The table below gives the Young's modulus, mean nearest-neighbour distance and bulk modulus of 12 crystals that contain phosphorus, as calculated with PET-OMat-S+D3(BJ) in UPET.

\begin{tabular}{lrrrr}
\hline
crystal & structure & Young's modulus (GPa) & mean nearest-neighbour distance (Å) & bulk modulus (GPa) \\
\hline
InP & zinc blende & 77.91 & 2.551 & 63.87 \\
Al3Tl3Sb2AsP3 & P31m & 67.26 & 2.483 & 54.17 \\
Al2In4As3P3 & Cm & 80.79 & 2.472 & 64.50 \\
Al4SbAs2P & P-42m & 93.05 & 2.445 & 70.99 \\
Ga3In2AsP4 & Imm2 & 96.09 & 2.434 & 70.43 \\
In4AsP2N & R3m & 74.23 & 2.426 & 66.74 \\
AlInP2 & P-4m2 & 94.78 & 2.416 & 76.41 \\
AlGa2As2P & Imm2 & 105.21 & 2.395 & 73.40 \\
Zn2PBr & P3m1 & 32.28 & 2.367 & 33.85 \\
Sr2P2CCl2 & C2/m & 21.39 & 2.366 & 33.33 \\
SiGe5P6 & Cm & 87.50 & 2.337 & 45.61 \\
BaNb2P2O11 & R-3m & 122.99 & 1.742 & 79.97 \\
\hline
\end{tabular}

The largest mean nearest-neighbour distance in the table belongs to InP (2.551 Å). The smallest is that of BaNb2P2O11 (1.742 Å). The mean nearest-neighbour distance and the Young's modulus do not appear to be related in any systematic way here. With respect to mean nearest-neighbour distance, Zn2PBr and SiGe5P6 are almost alike, at 2.367 Å and 2.337 Å. With respect to Young's modulus, they are not: 32.28 GPa against 87.50 GPa.